Calculations with MACE-MPA-0 in MACE were carried out for 8 crystals of space group Pm-3. The table gives the resulting elastic constant C44, shear modulus, bulk modulus and formation energy.

| crystal | C44 (GPa) | shear modulus (GPa) | bulk modulus (GPa) | formation energy (eV/atom) |
|---|---|---|---|---|
| Nb6GaPb | 58 | 62.18 | 129.1 | -0.051 |
| Nb6ZnSn | 52 | 55.51 | 113.6 | -0.070 |
| Hf6GaPb | 39 | 46.13 | 85.3 | -0.084 |
| Mo6SiAs | 60 | 73.70 | 274.4 | -0.159 |
| V6AuSi | 60 | 62.29 | 159.8 | -0.247 |
| Nb6AlPt | 72 | 81.91 | 174.7 | -0.326 |
| Nb6SiAs | 76 | 90.25 | 187.6 | -0.381 |
| BaMgPt6O8 | 61 | 62.01 | 179.3 | -1.059 |

Of the crystals in the table, Nb6GaPb has the highest formation energy (-0.051 eV/atom) and BaMgPt6O8 the lowest (-1.059 eV/atom). There is a general tendency for the formation energy to be lower in crystals whose elastic constant C44 is higher. Comparing Nb6GaPb with Hf6GaPb gives a counterexample. The elastic constant C44 is higher for Nb6GaPb (58 GPa against 39 GPa), while the formation energy is higher (-0.051 eV/atom against -0.084 eV/atom). Although the elastic constant C44 is almost identical for Mo6SiAs and BaMgPt6O8, at 60 GPa and 61 GPa, their formation energy differs markedly: -0.159 eV/atom against -1.059 eV/atom.